**Table of effective hole mass, band gap and effective electron mass: crystals that contain cadmium**

Here we compare 7 crystals that contain cadmium by their effective hole mass, band gap and effective electron mass. The values are not measured but calculated, with PBE in SIESTA. The geometries were not relaxed with the method used here but beforehand with r2SCAN. Note the difference in kind: the mean atomic mass comes from the formula, not from the calculations.

```
crystal	mean atomic mass (u)	hole mass (mₑ)	band gap (eV)	electron mass (mₑ)
Cs2CdPbBr6 (P4/mmm)	106	0.214	0.788	0.3
MgCd3HgSe5 (Cm)	96	0.190	0.649	0.1
Cd2HgSeS2 (Cm)	95	0.163	0.511	0.1
MnCd3Se4 (Pmm2)	89	0.315	0.818	0.1
Y2CdSe4 (spinel)	87	0.352	0.631	0.2
CaY4CdSe8 (F-43m)	81	0.521	1.321	0.3
MnCd3S4 (Pmm2)	65	0.530	1.224	0.2
```

As a rule, though not always, the crystals whose mean atomic mass is higher are those whose effective hole mass is smaller. An exception is Cs2CdPbBr6: its mean atomic mass is higher than that of Cd2HgSeS2 (106 u against 95 u), yet its effective hole mass is larger (0.214 mₑ against 0.163 mₑ). Of all the crystals listed, MnCd3S4 has the largest effective hole mass (0.530 mₑ) and Cd2HgSeS2 the smallest (0.163 mₑ).